Table of change in volume per atom and distance to the site's neighbours for point defects in crystals that contain nitrogen

Below are the change in volume per atom and distance to the site's neighbours of 9 point defects in crystals that contain nitrogen. They were calculated, not measured. The method was PBE, and the program was the unnamed code.

```
crystal   crystal structure                      defect  change in volume (%)  mean distance to neighbours (Å)
ZrHfCN                  R3m  Na-doped, cell of 28 atoms                 0.557                           2.4212
TaN                 WC type   S-doped, cell of 36 atoms                 2.362                           2.3495
ScInN2               P4/mmm   S-doped, cell of 32 atoms                 3.818                           2.5126
Ta3NbN4                Cmm2                     6.25% S                 2.636                           2.3520
Li2PNO6                 R32                    7.14% Pt                 1.717                           2.3821
Sc3HfN4               Pm-3m   O-doped, cell of 32 atoms                -0.069                           2.3051
Zr3CN                   R3c   S-doped, cell of 30 atoms                 2.276                           2.4796
YSc3AlN5                R3m   S-doped, cell of 30 atoms                 3.170                           2.5003
AlGaB4N6                 Cm  Zn-doped, cell of 72 atoms                 0.210                           1.8910
```

The largest change in volume per atom in the table belongs to S-doped ScInN2, with 3.818 %. The smallest belongs to O-doped Sc3HfN4, with -0.069 %. The table shows a tendency. A larger change in volume per atom usually comes with a larger distance to the site's neighbours. An exception appears with S-doped TaN and Na-doped ZrHfCN. With 2.362 %, S-doped TaN has the larger change in volume per atom, while Na-doped ZrHfCN has 0.557 %. The distance to the site's neighbours of S-doped TaN, 2.3495 Å, is smaller than the 2.4212 Å of Na-doped ZrHfCN.